Listed below are 17 crystals of four elements together with their volume per atom and minimum direct gap, as calculated with PBEsol+D3(BJ) using GPAW. The mean atomic mass follows from the chemical formula, so it does not depend on the calculations.

\begin{tabular}{lrrr}
\hline
crystal & volume per atom (Å³) & minimum direct gap (eV) & mean atomic mass (u) \\
\hline
Zn2Cd4Te5Se (Pmm2) & 29.7 & 0.8 & 108.11 \\
Mg2Cd4Te5Se (Pmm2) & 31.5 & 1.2 & 101.27 \\
Cs2AgSbCl6 (Fm-3m) & 28.4 & 2.2 & 70.81 \\
MgCdSeS (Pmm2) & 24.5 & 1.7 & 61.94 \\
Al2InAsP2 (I-4m2) & 22.2 & 1.7 & 50.94 \\
Al4Ga2As5P (P3m1) & 22.0 & 1.1 & 54.41 \\
KBa2BrO6 (Fm-3m) & 14.6 & 1.5 & 48.97 \\
Al2GaAsP2 (I-4m2) & 20.8 & 1.6 & 43.43 \\
Al2BAsP2 (I-4m2) & 17.6 & 0.6 & 33.61 \\
Al3SbAsP (P3m1) & 23.4 & 0.8 & 51.43 \\
Al2Se2BrCl (Pmm2) & 21.3 & 1.3 & 54.54 \\
Li2ZnGeO4 (C2/m) & 8.7 & 2.9 & 26.99 \\
AlInCu2O4 (P2/m) & 11.5 & 1.2 & 41.61 \\
Ga8Te2Se3S3 (P3m1) & 23.3 & 0.5 & 71.63 \\
SrCaAsI (Pmm2) & 41.5 & 1.1 & 82.38 \\
AlInAsP (R3m) & 23.4 & 1.3 & 61.92 \\
Al2GaAsP2 (P3m1) & 20.8 & 1.7 & 43.43 \\
\hline
\end{tabular}

- The volume per atom ranges from 8.7 Å³ for Li2ZnGeO4 to 41.5 Å³ for SrCaAsI.
- The mean atomic mass and the volume per atom tend to rise together: where the mean atomic mass is higher, the volume per atom is mostly larger too.
- One counterexample is Zn2Cd4Te5Se, whose mean atomic mass of 108.11 u is higher than that of SrCaAsI (82.38 u). Its volume per atom of 29.7 Å³ is nevertheless smaller than the 41.5 Å³ found for SrCaAsI.